# Crystals that contain oxygen: formation energy, minimum direct gap, electronic permittivity and minimum optical phonon frequency

For 7 crystals that contain oxygen, LDA calculations in VASP yield the formation energy, minimum direct gap, electronic permittivity and minimum optical phonon frequency shown in the table.

```
crystal    structure  formation energy (eV/atom)  minimum direct gap (eV)  electronic relative permittivity  min. optical phonon at Γ (cm⁻¹)
Ta2O5         I4/mmm                     -2.9913                    1.531                             4.216                             -180
ScAlO3          R-3c                     -3.6336                    3.973                             4.616                             -205
Li2TiMoO6        R-3                     -2.7242                    1.889                             8.178                             -152
MgZnSi2O6         R3                     -2.8849                    5.000                             3.440                              166
Mg6ZnCdO8       Cmmm                     -2.6694                    2.006                             3.717                              121
Ca2CdO3        P-3m1                     -2.7217                    2.885                             4.390                              114
MgZnO2          Cmmm                     -2.3270                    2.074                             3.543                               67
```

MgZnSi2O6 has the highest minimum optical phonon frequency in the table, at 166 cm⁻¹, and ScAlO3 the lowest, at -205 cm⁻¹. The minimum optical phonon frequency and the electronic permittivity mostly move in opposite directions across the table. Li2TiMoO6 and Ta2O5 go the other way. Li2TiMoO6 has the higher minimum optical phonon frequency, -152 cm⁻¹ against -180 cm⁻¹, and still its electronic permittivity is higher, 8.178 against 4.216. The mean minimum optical phonon frequency is 118 cm⁻¹ over the 3 crystals that contain zinc and -106 cm⁻¹ over the others.

Negative numbers in the frequency column mark imaginary phonon modes, and an imaginary mode indicates that this form of the structure is not stable.